### Minimum direct gap, effective hole mass and effective electron mass across crystals of three elements

This table gives minimum direct gap, effective hole mass and effective electron mass for 11 crystals of three elements. Calculations done in GPAW at the r2SCAN+D3(BJ) level. Geometry came from an earlier relaxation with PBE, not with the method used here. Mean atomic mass is not a calculated result. It follows from the formula.

```
crystal   structure  minimum direct gap (eV)  mean atomic mass (u)  hole mass (mₑ)  electron mass (mₑ)
AlGa5As6       C222                     0.86                    69             0.1                0.05
GaAlAs2        P3m1                     1.26                    62             0.2                0.08
BaLiBi        P-62m                     0.91                   118             0.2                0.22
K6HgTe4      P6_3mc                     1.67                    86             0.9                0.32
Al2CS           R3m                     2.21                    25             0.5                0.33
K2CuAs         Cmcm                     1.49                    54             1.8                0.35
BaMgS2         R-3m                     3.10                    56             0.5                0.45
CsCu3S2       P-3m1                     2.07                    65             0.7                0.47
SrCdF4       P4/mmm                     4.74                    46             2.0                0.52
Na2HCl         R-3m                     4.63                    21             2.2                0.54
ZnGeCl6         R-3                     1.75                    44             1.0                0.58
```

- The effective hole mass of Na2HCl is the largest here, 2.2 mₑ. That of AlGa5As6 is the smallest, 0.1 mₑ.
- Trend: larger effective hole mass, larger effective electron mass. It holds for most rows, not all.
- Not all pairs follow. For K6HgTe4, effective hole mass is 0.9 mₑ and effective electron mass is 0.32 mₑ. For BaMgS2, effective hole mass is 0.5 mₑ and effective electron mass is 0.45 mₑ. So the larger effective hole mass comes with the smaller effective electron mass here.